We report the electron affinity, band gap and ionisation energy of 12 films with (100) faces that contain oxygen. The values were obtained from PBE calculations in CP2K 2026.2. Before these calculations, the structures were relaxed with PBEsol, which is a different method.

| crystal | crystal structure | film | electron affinity (eV) | band gap (eV) | ionisation energy (eV) |
|---|---|---|---|---|---|
| LaCuSeO(100) | P4/nmm | 6.0 Å | 2.192 | 1.1 | 3.2 |
| Mg3Zn2O5(100) | C2/m | 4.3 Å | 4.075 | 0.0 | 4.2 |
| RuWO4(100) | P-42_1m | 4.8 Å | 4.922 | 0.2 | 5.1 |
| BaCO3(100) | C2/m | 13.5 Å | 1.341 | 4.0 | 5.3 |
| Li2ScInO4(100) | I-4m2 | 10.6 Å | 2.722 | 2.6 | 5.4 |
| MgZn3Hg2O6(100) | C2 | 15.2 Å | 5.339 | 0.5 | 5.8 |
| Al2In2S5O(100) | C2 | 4.5 Å | 5.141 | 0.8 | 5.9 |
| ScNbO4(100) | Pmn2_1 | 10.2 Å | 4.310 | 2.6 | 6.9 |
| LiGeBO4(100) | I-4 | 4.5 Å | 5.092 | 2.2 | 7.3 |
| TaAlO4(100) | C2/m | 5.8 Å | 3.245 | 4.4 | 7.7 |
| TiSiO4(100) | Cmmm | 6.2 Å | 4.555 | 3.2 | 7.8 |
| SiO2(100) | rutile | 4.2 Å | 4.423 | 4.7 | 9.1 |

There is a tendency for the band gap to be larger where the ionisation energy is higher. A departure from this pattern appears for LiGeBO4(100) and BaCO3(100). The ionisation energy is higher for LiGeBO4(100) (7.3 eV) than for BaCO3(100) (5.3 eV), yet the band gap is smaller for LiGeBO4(100) (2.2 eV) than for BaCO3(100) (4.0 eV). The ionisation energy is highest for SiO2(100) and lowest for LaCuSeO(100).